Results for crystals that contain strontium: density and formation energy

This page collects calculated density and formation energy for 12 crystals that contain strontium. The calculations used MACE-MPA-0 as implemented in MACE 0.3.16. The mean atomic mass is not a calculated result. It follows from the formula.

| crystal | structure | density (g/cm³) | formation energy (eV/atom) | mean atomic mass (u) |
|---|---|---|---|---|
| Sr2SCl2 | Ibam | 2.67 | −2.3031 | 55.64 |
| Cs2Sr8Si3S5 | Fmm2 | 3.45 | −0.9598 | 67.30 |
| Sr3SnSe | P3m1 | 3.85 | −0.8694 | 92.11 |
| SrCa2BiP | P4/mmm | 4.19 | −0.9048 | 81.55 |
| Sr5Se4O | I4/mmm | 4.41 | −2.1165 | 77.00 |
| Sr3Zr2O7 | I4/mmm | 4.99 | −3.2780 | 46.44 |
| BaSrGa4 | Pmmm | 5.03 | −0.4913 | 83.97 |
| Ba2SrCaZr4O12 | I4/mmm | 5.31 | −3.3344 | 47.96 |
| BaSrTi2O6 | P4/mmm | 5.46 | −3.2580 | 41.67 |
| SrCaSn2O6 | Pmma | 5.72 | −2.3698 | 46.11 |
| SrCu2Sb2 | P-4m2 | 6.01 | −0.0698 | 91.65 |
| SrSn3 | Cu3Au type | 6.35 | −0.3901 | 110.94 |

Knowing the formation energy of a crystal in this table says little about its density. The density is highest for SrSn3 and lowest for Sr2SCl2, with values of 6.35 g/cm³ and 2.67 g/cm³. These calculations say nothing about whether each crystal can be made. Some of them have never been more than hypothetical.